# Calculated density and mean nearest-neighbour distance of crystals of space group Cm

Calculations with LDA in SIESTA 5.4.2 were made for 18 crystals of space group Cm, and the density and mean nearest-neighbour distance obtained from them are listed below. No calculation was needed for the mean atomic mass, which was obtained from the formula of each crystal.

| crystal | mean atomic mass (u) | density (g/cm³) | mean nearest-neighbour distance (Å) |
|---|---|---|---|
| Ta2WMoS8 | 74.8 | 7.152 | 2.41 |
| Ga5InN6 | 45.6 | 6.420 | 1.94 |
| Si2SnC2 | 39.8 | 4.710 | 1.92 |
| Sc2Cd3SnO8 | 48.1 | 5.978 | 2.06 |
| In2PN | 68.7 | 5.769 | 2.25 |
| Al3Ga2InN6 | 34.9 | 5.127 | 1.91 |
| Ge3SnS4 | 58.1 | 4.782 | 2.63 |
| InAuSn | 143.5 | 10.482 | 2.79 |
| Nb2W2TeSe4S3 | 91.1 | 7.521 | 2.48 |
| Al3InSe4 | 64.0 | 4.194 | 2.47 |
| AlGaSe3 | 66.7 | 5.066 | 2.44 |
| NbWI2N2 | 93.1 | 8.687 | 2.30 |
| TiWTe4 | 123.7 | 8.298 | 2.73 |
| CdPbTe2 | 143.7 | 8.083 | 3.04 |
| TaNbWMoAs8 | 96.1 | 9.321 | 2.57 |
| HfNbSn2S8 | 63.8 | 5.063 | 2.50 |
| Cd4TeS3 | 84.2 | 5.314 | 2.54 |
| Nb2AsP | 72.9 | 7.471 | 2.53 |

As a tendency, the mean nearest-neighbour distance increased along with the mean atomic mass across the table. This did not hold for NbWI2N2 and Ge3SnS4. The mean atomic mass of NbWI2N2 was higher (93.1 u against 58.1 u), while its mean nearest-neighbour distance was smaller (2.30 Å against 2.63 Å). Of all the crystals listed, CdPbTe2 had the largest mean nearest-neighbour distance and Al3Ga2InN6 the smallest. It is common for LDA to underestimate volumes slightly, so the densities obtained were expected to be slightly high.